# A table of elastic constant C13, elastic constant C12, elastic constant C11 and effective hole mass for crystals of space group R3m

This table gathers calculated values of elastic constant C13, elastic constant C12, elastic constant C11 and effective hole mass for 12 crystals of space group R3m. The calculations used LDA and were run in CP2K 2026.2.

\begin{tabular}{lrrrr}
\hline
crystal & C13 (GPa) & C12 (GPa) & C11 (GPa) & hole mass (mₑ) \\
\hline
ZnCdTe2 & 32.3 & 34.8 & 77.76 & 0.161 \\
MgHgS2 & 42.4 & 52.7 & 92.95 & 0.213 \\
ScSbSe3 & 21.2 & 29.5 & 98.61 & 0.619 \\
GaInS2 & 15.3 & 30.5 & 101.77 & 0.254 \\
Zn3Cd2Se2S3 & 47.4 & 52.8 & 102.11 & 0.334 \\
Al4Sb3As & 31.1 & 36.5 & 110.25 & 0.218 \\
AlGaSbAs & 31.4 & 38.9 & 122.38 & 0.121 \\
Ga7AsP6 & 41.1 & 51.4 & 169.68 & 0.217 \\
AlBP2 & 53.1 & 47.9 & 205.24 & 0.344 \\
ScAlSb2O6 & 46.3 & 100.8 & 224.59 & 1.529 \\
MgGeN2 & 58.2 & 92.9 & 275.53 & 0.448 \\
GaBN2 & 119.3 & 179.3 & 404.54 & 0.596 \\
\hline
\end{tabular}

The elastic constant C13 and the elastic constant C12 broadly rise together: where the elastic constant C13 is higher, the elastic constant C12 is mostly higher. AlBP2 and MgHgS2 go against this trend: AlBP2 has the higher elastic constant C13 of the two (53.1 GPa against 42.4 GPa), yet its elastic constant C12 is lower (47.9 GPa against 52.7 GPa).